**Computed volume per atom and density of crystals of space group Pm-3n**

The table below lists the volume per atom and density of 12 crystals of space group Pm-3n. All values were calculated with MS2 in VASP 6.6.1.

| crystal | volume per atom (Å³) | density (g/cm³) |
|---|---|---|
| V3Si | 12.8 | 5.86 |
| V3Ga | 13.3 | 6.93 |
| V3Sn | 14.9 | 7.55 |
| Nb3In | 18.4 | 8.86 |
| Nb3Sn | 18.3 | 9.01 |
| Ta3Ga | 16.9 | 15.08 |
| Ta3Sn | 18.2 | 15.08 |
| Ta3Sb | 17.9 | 15.38 |
| Ta3Pd | 16.9 | 15.93 |
| Ta3Rh | 16.7 | 16.07 |
| Ta3Pt | 16.9 | 18.16 |
| Ta3Ir | 16.7 | 18.30 |

Within this set, knowing the volume per atom of a crystal says little about its density. Density follows directly from two quantities. These are the mean atomic mass and the volume per atom. Their ratio, taken in u per Å³ and multiplied by 1.6605, is the density in g/cm³. Down the group, the volume per atom follows no single direction: V3Sn 14.9 Å³, Nb3Sn 18.3 Å³, Ta3Sn 18.2 Å³. Nb3In and Ta3Sn have nearly the same volume per atom, 18.4 Å³ and 18.2 Å³. Their densities differ clearly, at 8.86 g/cm³ and 15.08 g/cm³. The volume per atom ranges from 12.8 Å³ for V3Si to 18.4 Å³ for Nb3In.